### Computed band gaps for a set of crystals that contain tin

We compute the band gaps of 14 crystals that contain tin with PBE+D3, using CP2K, and collect the results in the table below. The crystal structures come from a prior relaxation with r2SCAN. Unlike the other columns, the mean atomic mass is not a calculated result. It follows from the formula alone.

| crystal | band gap (eV) | mean atomic mass (u) |
|---|---|---|
| Si3SnO8 (P2) | 3.75 | 27.6 |
| SnSiO4 (Pnc2) | 2.51 | 35.1 |
| SrAl2SnO6 (I-42m) | 1.02 | 35.6 |
| CdSi2SnO7 (C2) | 2.90 | 36.3 |
| CdSiGeSnO7 (P1) | 2.42 | 40.3 |
| Zn2SiSnN4 (Pc) | 1.72 | 41.7 |
| CdGe2SnO7 (C2) | 1.99 | 44.4 |
| Zn2GeSnN4 (Pc) | 1.08 | 47.3 |
| Li3Ag3Sn2 (R3m) | 0.00 | 72.7 |
| Cu2ZnSnSe4 (Amm2) | 0.00 | 78.4 |
| Cu2ZnSnSe4 (Pmm2) | 0.00 | 78.4 |
| LiAg2Sn (P4_2/mmc) | 0.00 | 85.3 |
| LiAg2Sn (Heusler) | 0.00 | 85.3 |
| CuAu5Sn6 (P-3m1) | 0.00 | 146.7 |

The mean atomic mass and the band gap run in opposite directions: where the mean atomic mass is higher, the band gap is usually smaller. The trend does not hold for CdGe2SnO7 and SrAl2SnO6. Although the mean atomic mass of CdGe2SnO7 is higher (44.4 u against 35.6 u), its band gap is larger (1.99 eV against 1.02 eV). The 5 crystals that contain silicon have a mean band gap of 2.66 eV, and the remaining ones a mean band gap of 0.45 eV.

Measured band gaps are usually larger than those that PBE+D3 gives.